### Results for crystals of space group Cc: density, volume per atom and formation energy

Values of density, volume per atom and formation energy were calculated for 7 crystals of space group Cc using PBEsol in VASP 6.6.1 and are tabulated here. Mean atomic masses are taken from the chemical formulas, not from the calculations.

| crystal | mean atomic mass (u) | density (g/cm³) | volume per atom (Å³) | formation energy (eV/atom) |
|---|---|---|---|---|
| InAuS3 | 81.6 | 5.841 | 23.196 | -0.27 |
| Cd4GeS6 | 65.0 | 4.668 | 23.113 | -0.54 |
| ZnWSe4 | 94.2 | 6.981 | 22.402 | -0.23 |
| TaNbSb2 | 129.3 | 10.387 | 20.677 | -0.11 |
| TiAlWSn3 | 102.5 | 8.464 | 20.103 | -0.06 |
| ScInO3 | 41.6 | 5.846 | 11.804 | -2.56 |
| Si2GeN4 | 26.4 | 4.320 | 10.150 | -0.83 |

Ranked by formation energy, the crystals largely follow the same ranking in mean atomic mass, but the match is not exact. Compare TiAlWSn3 and TaNbSb2: the formation energy is -0.06 eV/atom for TiAlWSn3 and -0.11 eV/atom for TaNbSb2, so TiAlWSn3 has the higher formation energy. Its mean atomic mass is nevertheless lower, at 102.5 u against 129.3 u.